Calculated minimum optical phonon frequency and shear modulus of crystals of three elements

In this section I turn to 13 crystals of three elements. Their minimum optical phonon frequency and shear modulus, as listed below, come from calculations with MEAM that I carried out in LAMMPS.

| crystal | min. optical phonon at Γ (cm⁻¹) | shear modulus (GPa) |
|---|---|---|
| Fe4CoNi (Pm) | 72 | 68 |
| Fe2Co2Ni (R3m) | 76 | 69 |
| FeCo2Ni2 (C2/m) | 147 | 80 |
| MnFe4Co2 (Fmm2) | 37 | 70 |
| MnFeCo2 (Imm2) | 73 | 52 |
| MnFe3Ni8 (C2/m) | 116 | 81 |
| MnCo2Ni (P4mm) | 74 | 75 |
| FeCo8Ni3 (P-31m) | 107 | 86 |
| Mn2FeNi9 (Cmmm) | 110 | 76 |
| MnFe4Ni11 (Cm) | 75 | 80 |
| MnCo3Ni (R3m) | 84 | 76 |
| Fe7Co5Ni2 (Cmmm) | 23 | 49 |
| MnFe2Ni9 (P4/mmm) | 103 | 86 |

Of the crystals in the table, FeCo2Ni2 has the highest minimum optical phonon frequency, 147 cm⁻¹, and Fe7Co5Ni2 the lowest, 23 cm⁻¹. A higher shear modulus goes, in most cases, with a higher minimum optical phonon frequency. A counterexample: FeCo8Ni3 (shear modulus 86 GPa, minimum optical phonon frequency 107 cm⁻¹) and FeCo2Ni2 (shear modulus 80 GPa, minimum optical phonon frequency 147 cm⁻¹). The shear modulus of FeCo8Ni3 is higher, yet its minimum optical phonon frequency is lower. MnFe4Co2 and MnFeCo2 also run against the tendency: the shear modulus is 70 GPa for MnFe4Co2 and 52 GPa for MnFeCo2, yet the minimum optical phonon frequency is 37 cm⁻¹ for MnFe4Co2 and 73 cm⁻¹ for MnFeCo2, so the minimum optical phonon frequency of MnFe4Co2 is lower.